Computed mean nearest-neighbour distance and electron affinity of films that contain chlorine

We calculate the mean nearest-neighbour distance and electron affinity of 12 films that contain chlorine with LDA, using CP2K 2026.2, and collect the results in the table below.

| crystal | crystal structure | film | mean nearest-neighbour distance (Å) | electron affinity (eV) |
|---|---|---|---|---|
| NaAsClF5(001) | – | 8 Å, Cl at the surface | 1.866 | 4.59 |
| KClO4(001) | – | 7 Å, O at the surface | 1.668 | 2.08 |
| KCl(001) | rock salt | 12.4 Å | 3.034 | 1.40 |
| CdBiS2Cl(001) | Pnma | 12.5 Å | 2.545 | 4.41 |
| K3S2Cl3O7(010) | – | 8 Å, S at the surface | 1.794 | 2.75 |
| CdCl2(001) | Pnnm | 5.8 Å | 2.439 | 4.94 |
| Ca3Cl2F4(111) | – | 9 Å, Cl at the surface | 2.392 | 3.51 |
| CaCl2(110) | fluorite | 9.4 Å | 2.723 | 2.04 |
| K3Se2Cl3O7(010) | – | 8 Å, Se at the surface | 1.819 | 3.49 |
| CuCl(11-20) | wurtzite | 7.4 Å | 2.219 | 4.12 |
| KClO3(010) | – | 8 Å, O at the surface | 1.731 | 1.87 |
| KSClO3(001) | – | 7 Å, S at the surface | 1.749 | 3.71 |

For these crystals, knowing the mean nearest-neighbour distance tells us little about the electron affinity. CdCl2(001) and Ca3Cl2F4(111) have nearly the same mean nearest-neighbour distance (2.439 Å and 2.392 Å), but clearly different values of the electron affinity (4.94 eV and 3.51 eV).